Results for films with (11-20) faces (ionisation energy and band gap)

What follows are calculated ionisation energy and band gap for 15 films with (11-20) faces. I did the calculations in SIESTA at the optB88-vdW level. Before these calculations I had relaxed the crystal structures with PBE.

| crystal | crystal structure | film | ionisation energy (eV) | band gap (eV) |
|---|---|---|---|---|
| LiGaSe2(11-20) | R3m | 4.1 Å | 6.277 | 2.6 |
| Bi(11-20) | R-3m | 6.9 Å | 4.488 | 0.2 |
| ZrSiC2(11-20) | P6_3mc | 6.6 Å | 3.426 | 0.7 |
| Si5Ge(11-20) | P3m1 | 5.9 Å, H-capped | 5.044 | 1.6 |
| AlCuO2(11-20) | P6_3/mmc | 5.8 Å | 5.227 | 1.7 |
| AlGa2SbAs2(11-20) | P3m1 | 6.3 Å | 5.048 | 0.4 |
| LiScS2(11-20) | R-3m | 5.5 Å | 4.891 | 1.0 |
| Al5Sb2P3(11-20) | R3m | 8.2 Å | 5.143 | 1.0 |
| GaInAs2(11-20) | P3m1 | 4.2 Å | 5.451 | 1.8 |
| Sb(11-20) | R-3m | 6.6 Å | 4.817 | 0.4 |
| SrZn2As2(11-20) | P-3m1 | 6.4 Å | 3.937 | 0.7 |
| Al2Ga3P5(11-20) | R3m | 7.8 Å | 5.611 | 1.4 |
| Cd2TeSe(11-20) | R3m | 9.1 Å | 5.584 | 1.4 |
| Ga2SbAs(11-20) | R3m | 6.4 Å | 4.859 | 0.2 |
| ZnSiN2(11-20) | R3m | 4.6 Å | 5.711 | 1.0 |

- There is a loose tendency for crystals with a higher ionisation energy to have a larger band gap too.
- An exception I noticed is Ga2SbAs(11-20): its ionisation energy of 4.859 eV is above the 3.426 eV of ZrSiC2(11-20), but its band gap, 0.2 eV, is smaller than the 0.7 eV I get for ZrSiC2(11-20).
- I see this again for ZnSiN2(11-20) against Si5Ge(11-20). The values of 5.711 eV and 5.044 eV make ZnSiN2(11-20) the one with the higher ionisation energy, whereas its band gap, at 1.0 eV, is smaller than the value for Si5Ge(11-20), 1.6 eV.
- For the 5 crystals that contain gallium I get a mean ionisation energy of 5.449 eV, against 4.827 eV for all the others.
- Of all the crystals here, LiGaSe2(11-20) has the highest ionisation energy, 6.277 eV, and ZrSiC2(11-20) the lowest ionisation energy, 3.426 eV.